For 6 crystals that contain oxygen, we calculated the minimum direct gaps with PBE+D3 in PySCF, and the results are gathered in the table below. Before these calculations, the structures were relaxed with a different method, PBEsol. The mean atomic mass follows from the formula and does not depend on the calculations.

<table>
<tr><th>crystal</th><th>structure</th><th>mean atomic mass (u)</th><th>minimum direct gap (eV)</th></tr>
<tr><td>SiO2</td><td>P3_221</td><td>20</td><td>7.079</td></tr>
<tr><td>KIO3</td><td>R3m</td><td>43</td><td>1.688</td></tr>
<tr><td>GeO2</td><td>rutile</td><td>35</td><td>1.476</td></tr>
<tr><td>SiO2</td><td>P4_12_12</td><td>20</td><td>6.925</td></tr>
<tr><td>SnO2</td><td>rutile</td><td>50</td><td>0.786</td></tr>
<tr><td>SiO2</td><td>P6_222</td><td>20</td><td>6.957</td></tr>
</table>

The minimum direct gap ranges from 0.786 eV for SnO2 up to 7.079 eV for SiO2 (P3_221). There is a general tendency for the minimum direct gap to be smaller in crystals whose mean atomic mass is higher. Compare KIO3 with GeO2. Although the mean atomic mass of KIO3 (43 u) is higher than that of GeO2 (35 u), the minimum direct gap of KIO3 (1.688 eV) is larger than that of GeO2 (1.476 eV).